Take 11 crystals of space group I4/mmm that contain fluorine. Their band gap and maximum zone-centre phonon frequency without LO shift were worked out with PBEsol in the unnamed plane-wave code, and that is what the table shows.

| crystal | band gap (eV) | max. phonon at Γ, no LO shift (cm⁻¹) |
|---|---|---|
| Cd3Br4F2 | 1.744 | 474.5 |
| Au2Pb3O5F2 | 0.000 | 598.2 |
| PaNa3F8 | 4.452 | 532.9 |
| Ba3In2O5F2 | 1.828 | 673.6 |
| Sc2Pb3O5F2 | 2.363 | 674.8 |
| K2Na3F5 | 5.828 | 357.9 |
| Rb2AgPdF6 | 0.000 | 479.2 |
| NaLi4F5 | 7.824 | 591.7 |
| Sr2Ti2Sb2OF2 | 0.000 | 503.0 |
| Li4AgF5 | 0.377 | 612.8 |
| Li4CuF5 | 0.000 | 565.8 |

Knowing the band gap of a crystal here doesn't tell you much about its maximum zone-centre phonon frequency without LO shift, since the two aren't related in any obvious way. The 4 crystals that contain oxygen have a mean maximum zone-centre phonon frequency without LO shift of 612.4 cm⁻¹, while the others average 516.4 cm⁻¹.